This section looks at 8 crystals that contain zinc. For each of them, the density, band gap and mean nearest-neighbour distance were calculated with WC, using GPAW 26.7.0.

| crystal | structure | density (g/cm³) | band gap (eV) | mean nearest-neighbour distance (Å) |
|---|---|---|---|---|
| SrZn2As2 | P-3m1 | 5.588 | 0.3 | 2.640 |
| Zn2AsI | R3m | 5.163 | 0.3 | 2.468 |
| ZnS | wurtzite | 4.210 | 2.1 | 2.319 |
| ZnAg | CsCl type | 9.458 | 0.0 | 2.703 |
| ZnSnP2 | I-42d | 4.583 | 0.8 | 2.401 |
| LiZn2Rh | Heusler | 7.550 | 0.0 | 2.581 |
| ZnHgSe2 | P3m1 | 6.887 | 0.0 | 2.500 |
| ZnBeTe2 | P-4m2 | 5.508 | 1.6 | 2.494 |

SrZn2As2 and ZnBeTe2 have nearly the same density (5.588 g/cm³ and 5.508 g/cm³), but their band gap is clearly different, 0.3 eV for SrZn2As2 and 1.6 eV for ZnBeTe2. On the whole, the band gap tends to be smaller where the density is higher. An exception is ZnBeTe2: its density is higher than that of Zn2AsI (5.508 g/cm³ against 5.163 g/cm³), yet its band gap is larger (1.6 eV against 0.3 eV).

Band gaps calculated with WC are usually smaller than measured ones.